We calculated the Debye temperature and longitudinal speed of sound of 8 crystals of space group Cmmm. The method was MACE-MPA-0, and the runs were done in MACE. The mean atomic mass is not a calculated result. It follows directly from the formula.

```
crystal,elastic Debye temperature (K),mean atomic mass (u),longitudinal speed of sound (km/s)
AlWS4,304,57,4.5
TaRuO4,406,58,5.9
ZrHfNi4Si4,452,62,6.0
W2MoO9,555,51,7.3
TaNbAl6,590,54,7.3
NbAl6Mo,590,44,7.6
SiGe2SnO8,723,35,8.1
Ti3NbN4,742,37,8.6
```

In the table, Ti3NbN4 has the highest Debye temperature. That value is 742 K. At the other end sits AlWS4, with 304 K. Now compare the longitudinal speed of sound with the Debye temperature. Crystals whose longitudinal speed of sound is higher mostly have a higher Debye temperature too. This is a tendency, not a strict rule.